A comparison of transverse speed of sound, elastic constant C12 and basal-plane lattice thermal conductivity at 300 K in crystals that contain oxygen

This section looks at 7 crystals that contain oxygen. For each of them, the transverse speed of sound, elastic constant C12 and basal-plane lattice thermal conductivity at 300 K were calculated with PET-OMAD-S, using UPET.

```
crystal     structure  transverse speed of sound (km/s)  C12 (GPa)  basal-plane lattice thermal conductivity at 300 K (W/(m K))
Bi2SeO2        I4/mmm                              1.77       63.2                                                         2.93
MgCdO2          I-42d                              2.46      102.6                                                        13.81
KNbO3             R3m                              3.04       89.9                                                         8.73
LuPO4        I4_1/amd                              3.28       54.4                                                         4.22
ZnCO3            R-3c                              3.61      106.8                                                         4.55
Mg3ZnSi2O8       R-3m                              4.88      131.5                                                        11.15
BeO          P4_2/mnm                              6.30      148.8                                                       146.94
```

On the whole, the transverse speed of sound tends to be higher where the elastic constant C12 is higher. MgCdO2 and LuPO4 go against this tendency. MgCdO2 has the higher elastic constant C12 of the two (102.6 GPa against 54.4 GPa), but its transverse speed of sound (2.46 km/s) is lower than that of LuPO4 (3.28 km/s).